Calculated values of c-axis product of resistivity and mean free path, basal-plane Drude plasma energy and volume per atom are reported here for 8 crystals that contain cobalt. They were obtained with the unnamed plane-wave code at the r2SCAN level. The mean atomic mass is fixed by the chemical formula and is therefore not a result of the calculations.

\begin{tabular}{lrrrrr}
\hline
crystal & structure & c-axis product of resistivity and mean free path (×10⁻¹⁶ Ω m²) & basal-plane Drude plasma energy (eV) & volume per atom (Å³) & mean atomic mass (u) \\
\hline
TaCo2Ru & P4/mmm & 6.1 & 4.7 & 12.7 & 100.0 \\
Co2RuMo & P4/mmm & 7.4 & 4.7 & 12.2 & 78.7 \\
CoW & P4/mmm & 9.4 & 7.1 & 12.9 & 121.4 \\
NbCo2Rh & P4/mmm & 9.6 & 4.8 & 12.7 & 78.4 \\
TaCo2Ir & P4/mmm & 10.3 & 4.3 & 12.8 & 122.8 \\
Ta2Co & I4/mcm & 12.6 & 3.8 & 15.3 & 140.3 \\
Al3CoNiRu & P4mm & 27.8 & 4.4 & 12.2 & 49.9 \\
CoTe2 & CdI2 type & 30.8 & 5.0 & 23.1 & 104.7 \\
\hline
\end{tabular}

On the whole, the volume per atom tends to be larger where the mean atomic mass is higher. TaCo2Ir and CoTe2 depart from this trend: TaCo2Ir has the higher mean atomic mass (122.8 u against 104.7 u), yet its volume per atom is smaller (12.8 Å³ against 23.1 Å³).